# Band gap and formation energy: calculated values for crystals that contain oxygen

The 9 crystals that contain oxygen in this table are compared by band gap and formation energy. The calculations used RPBE and were run in GPAW 26.7.0.

```
crystal    structure  band gap (eV)  formation energy (eV/atom)
Mn2TeO          P3m1            0.0                       −0.48
TiPb2O6         C222            1.3                       −1.26
CdSiO3          R-3c            2.3                       −1.58
AlGaIn2O6      P-6m2            1.5                       −1.78
MgSiO3           R3c            4.7                       −2.33
K2TaNbO6      P4/mmm            1.5                       −2.40
TiSi2O6         C222            4.0                       −2.66
Al2O3           R-3c            5.6                       −2.75
LaYO3           P3m1            4.1                       −3.26
```

Al2O3 has the largest band gap in the table (5.6 eV). The smallest band gap is found for Mn2TeO (0.0 eV). As a rule, a larger band gap goes with a lower formation energy, though not in every case. The tendency does not hold for MgSiO3 and TiSi2O6. The band gap of MgSiO3, 4.7 eV, is larger than that of TiSi2O6, 4.0 eV, but its formation energy, −2.33 eV/atom, is higher than the −2.66 eV/atom of TiSi2O6.